Density of states near the Fermi level and Fermi velocity in a set of crystals that contain copper

The following table contains calculated values: the density of states near the Fermi level and Fermi velocity of 20 crystals that contain copper, obtained with PBE in GPAW.

```
crystal                DOS within 0.2 eV of the Fermi level (states/eV per atom)  mean Fermi velocity (×10⁵ m/s)
Cu2Pt (CdI2 type)                                                          0.375                             8.0
La2CuSi (P4/mmm)                                                           0.771                             3.4
CuPd3 (Pmmm)                                                               1.427                             2.3
AlCuAg (Imm2)                                                              0.231                            10.9
AlInCu (half-Heusler)                                                      0.326                            11.7
Al2NiCu (P4mm)                                                             0.312                             6.8
Li2CuP (Heusler)                                                           0.294                             5.0
NiCuSe2 (P3m1)                                                             0.987                             3.7
CuW (CsCl type)                                                            1.118                             3.9
NbCu (R-3m)                                                                0.900                             5.2
MgTiCu2 (P4/mmm)                                                           0.652                             3.7
In2Cu (C2/m)                                                               0.355                            10.8
AlCuAg (I4mm)                                                              0.232                            10.9
NiCu2Ag (P-3m1)                                                            0.580                             5.1
In2CuAu (P-3m1)                                                            0.450                             9.7
In2Cu (R3m)                                                                0.409                            10.4
ZnNiCu2 (P4/mmm)                                                           0.288                             6.2
CuIrW2 (Pmm2)                                                              0.665                             3.9
Ni3Cu (I4/mmm)                                                             1.219                             2.2
AlCu3 (Fm-3m)                                                              0.274                            11.7
```

On the whole, the crystals with the higher density of states near the Fermi level are those with the lower Fermi velocity. Compare In2CuAu with Li2CuP. The density of states near the Fermi level is higher for In2CuAu (0.450 states/eV per atom, against 0.294 states/eV per atom), while the Fermi velocity of In2CuAu is higher (9.7 ×10⁵ m/s, against 5.0 ×10⁵ m/s). Comparing In2Cu (C2/m) with ZnNiCu2 yields one more exception: the density of states near the Fermi level is higher for In2Cu (C2/m) (0.355 states/eV per atom) than for ZnNiCu2 (0.288 states/eV per atom), but the Fermi velocity of In2Cu (C2/m) (10.8 ×10⁵ m/s) is higher than that of ZnNiCu2 (6.2 ×10⁵ m/s). For the 5 crystals that contain aluminium, the density of states near the Fermi level averages 0.275 states/eV per atom, against 0.699 states/eV per atom for the other crystals. The density of states near the Fermi level is highest for CuPd3, at 1.427 states/eV per atom, and lowest for AlCuAg (Imm2), at 0.231 states/eV per atom.